The following 9 point defects in crystals that contain silicon were calculated with PET-OMAD-S in UPET. The table gives their outward shift of the neighbours and maximum shift of a host atom.

\begin{tabular}{lrrrr}
\hline
crystal & crystal structure & defect & mean outward shift of neighbours (Å) & max. shift of a host atom (Å) \\
\hline
SiSn3 & P-4m2 & Si-on-Sn antisite (next to 4 Sn), cell of 32 atoms & -0.17 & 0.17 \\
PdPt7Si7Ge & Pm & Pt vacancy (site 5 of 7), cell of 31 atoms & -0.11 & 0.38 \\
ZrSi2 & Cmcm & Zr vacancy, cell of 29 atoms & -0.10 & 0.17 \\
TiSiC2 & R3m & Si-on-Ti antisite, −1\% biaxial strain in the (0001) plane, cell of 64 atoms & -0.10 & 0.13 \\
Pt4SiGe & Cmmm & Si-on-Ge antisite, cell of 24 atoms & -0.05 & 0.05 \\
SiGe2Sn & Cm & Si-on-Ge antisite (site 4 of 4), cell of 32 atoms & -0.04 & 0.04 \\
TiSi & Cmmm & Si-on-Ti antisite, cell of 32 atoms & -0.03 & 0.24 \\
Cr3Si & Pm-3n & Cr-on-Si antisite, cell of 32 atoms & 0.00 & 0.02 \\
Pt8Si5Ge3 & Cm & Ge-on-Pt antisite (site 5 of 6), cell of 32 atoms & 0.06 & 0.22 \\
\hline
\end{tabular}

No consistent trend links the outward shift of the neighbours to the maximum shift of a host atom across these crystals. The largest and smallest values of maximum shift of a host atom are found for the Pt vacancy in PdPt7Si7Ge (0.38 Å) and the Cr-on-Si antisite in Cr3Si (0.02 Å) respectively.